Set: 12 crystals of space group P-3m1. Quantities: shear modulus, Grüneisen parameter, volume per atom and heat capacity at 300 K. Source: PET-OMAD-S calculations in UPET 0.3.1.

| crystal | shear modulus (GPa) | Grüneisen parameter at 300 K | volume per atom (Å³) | isobaric heat capacity at 300 K (J/(K·mol of atoms)) |
|---|---|---|---|---|
| Hf2TaC3 | 173.48 | 1.696 | 11.73 | 18.81 |
| SrGa2H2 | 37.35 | 1.403 | 15.00 | 17.75 |
| SrAl2H2 | 34.72 | 1.423 | 15.96 | 17.70 |
| TiAl | 57.05 | -0.038 | 16.39 | 22.93 |
| InAg2Au | 30.36 | 2.982 | 18.13 | 25.80 |
| Sc3Au2Pt | 42.28 | 2.414 | 18.30 | 24.72 |
| SrIn2H2 | 23.55 | 0.840 | 18.68 | 19.34 |
| K2PtC2 | 19.39 | 1.371 | 23.28 | 21.38 |
| Ca3Tl2Cd | 21.39 | 1.597 | 27.44 | 25.09 |
| Mg3Bi2 | 16.24 | 1.298 | 27.56 | 24.40 |
| CsAu3Se2 | 5.44 | 0.444 | 29.83 | 24.52 |
| Pb3Te2S | 19.15 | 2.694 | 30.70 | 26.16 |

Of all entries, Pb3Te2S shows the highest heat capacity at 300 K, 26.16 J/(K·mol of atoms). At the other end is SrAl2H2, with 17.70 J/(K·mol of atoms). In most cases, where the volume per atom is larger, the heat capacity at 300 K is higher. The trend fails for Mg3Bi2 against InAg2Au. Volume per atom: 27.56 Å³ and 18.13 Å³. Heat capacity at 300 K: 24.40 J/(K·mol of atoms) and 25.80 J/(K·mol of atoms). The heat capacity at 300 K of Mg3Bi2 is lower despite the larger volume per atom. SrAl2H2 and Hf2TaC3 are another exception. SrAl2H2 has the larger volume per atom, 15.96 Å³ against 11.73 Å³. Yet its heat capacity at 300 K is lower, 17.70 J/(K·mol of atoms) against 18.81 J/(K·mol of atoms).